The minimum direct gaps reported here for 10 crystals of three elements are calculated values. They were obtained with CP2K 2026.2, using PBE. Prior to these calculations, all structures had been relaxed with LDA. Mean atomic masses were obtained from the chemical formulas rather than from the calculations.

| crystal | structure | mean atomic mass (u) | minimum direct gap (eV) |
|---|---|---|---|
| HfSiC2 | Pm | 58 | 0.67 |
| HfWO5 | Pmn2_1 | 63 | 0.81 |
| Cd8SeS7 | P3m1 | 75 | 0.87 |
| CsPt2Se3 | R-3m | 127 | 1.00 |
| AlGa2P3 | P3m1 | 43 | 1.60 |
| Bi2SeO2 | I4/mmm | 106 | 1.64 |
| TaNbO5 | Pmc2_1 | 51 | 2.71 |
| HfTiO4 | Pmc2_1 | 48 | 3.22 |
| LiGaO2 | R-3m | 27 | 4.61 |
| ZrSi2O6 | C222 | 27 | 5.37 |

- Where the mean atomic mass is higher, the minimum direct gap is mostly smaller.
- An exception to this trend is CsPt2Se3: its mean atomic mass is higher than that of HfSiC2 (127 u vs 58 u), yet its minimum direct gap is larger (1.00 eV vs 0.67 eV).
- Another deviation is observed for Bi2SeO2 and HfWO5. The higher mean atomic mass is obtained for Bi2SeO2 (106 u, against 63 u for HfWO5), but the minimum direct gap of Bi2SeO2, 1.64 eV, is larger than the value of 0.81 eV obtained for HfWO5.
- With 5.37 eV, ZrSi2O6 has the largest minimum direct gap of all crystals in the table, whereas the minimum direct gap of HfSiC2 is smallest, at 0.67 eV.
- Averaged over the 6 crystals that contain oxygen, the minimum direct gap is 3.06 eV. For the other crystals, the average is 1.04 eV.